A computational survey of elastic constant C33 and elastic constant C44 in crystals that contain nickel

For 12 crystals that contain nickel, the table lists the elastic constant C33 and elastic constant C44 as computed with MACE-MPA-0. I ran all calculations in MACE 0.3.16. Some of these crystals exist only on paper, and calculations like mine do not show whether all of them can be made.

| crystal | structure | C33 (GPa) | C44 (GPa) |
|---|---|---|---|
| RbScNiN2 | P-4m2 | 81.98 | 6 |
| Ni3Ag3Sb2 | P4mm | 117.04 | 16 |
| La2CoNiSe6 | R-3 | 84.19 | 18 |
| In2Ni3Ag | P-6m2 | 163.47 | 30 |
| HfNiBi2O6 | R3 | 149.28 | 50 |
| Co5Ni2Si2Ge2 | P3m1 | 280.96 | 52 |
| Ti2NiPtSn2 | R3m | 201.14 | 53 |
| Co2NiRh | R-3m | 351.17 | 93 |
| Zn2Ni5Cu | I4/mmm | 190.06 | 108 |
| Ni5Pd3 | I4/mmm | 239.41 | 117 |
| MnFeCo3Ni3 | P4mm | 249.23 | 123 |
| Co3NiRu4 | P4/mmm | 308.86 | 169 |

In terms of elastic constant C33, Co2NiRh (351.17 GPa) and RbScNiN2 (81.98 GPa) mark the two ends of the set. Crystals with a higher elastic constant C33 tend to have a higher elastic constant C44 as well. An exception: Co5Ni2Si2Ge2 has a higher elastic constant C33 than Zn2Ni5Cu (280.96 GPa against 190.06 GPa), yet its elastic constant C44 of 52 GPa is lower than the 108 GPa of Zn2Ni5Cu. The mean elastic constant C33 is 254.88 GPa for the 5 crystals that contain cobalt and 163.20 GPa for those that do not.